# Calculated maximum atomic spin moment and mean nearest-neighbour distance of crystals of three elements

Listed below are 8 crystals of three elements with their maximum atomic spin moment and mean nearest-neighbour distance. The values were calculated in SIESTA at the WC level.

| crystal | structure | max. spin moment of an atom (μB) | mean nearest-neighbour distance (Å) |
|---|---|---|---|
| ZrCrN2 | P-3m1 | 2.3 | 2.15 |
| NbVSe5 | Cm | 1.0 | 2.36 |
| MnFePt2 | I-4m2 | 3.4 | 2.64 |
| CaMn2Bi2 | P-3m1 | 4.3 | 2.90 |
| MnFePd2 | I-4m2 | 3.5 | 2.63 |
| Co3Ge2S2 | R-3m | 0.1 | 2.26 |
| HfVF6 | Fm-3m | 2.7 | 2.00 |
| Cr2CuSe4 | spinel | 3.0 | 2.41 |

The calculated maximum atomic spin moment was largest for CaMn2Bi2 (4.3 μB) and smallest for Co3Ge2S2 (0.1 μB). Where the mean nearest-neighbour distance was larger, the maximum atomic spin moment was usually larger too. NbVSe5 and HfVF6 went against this. With a mean nearest-neighbour distance of 2.36 Å, NbVSe5 exceeded HfVF6, at 2.00 Å, yet the maximum atomic spin moment of NbVSe5 was 1.0 μB and thus smaller than the 2.7 μB of HfVF6. Of the crystals in the table, 3 contain manganese. Their maximum atomic spin moment averaged 3.7 μB, whereas the others averaged 1.8 μB.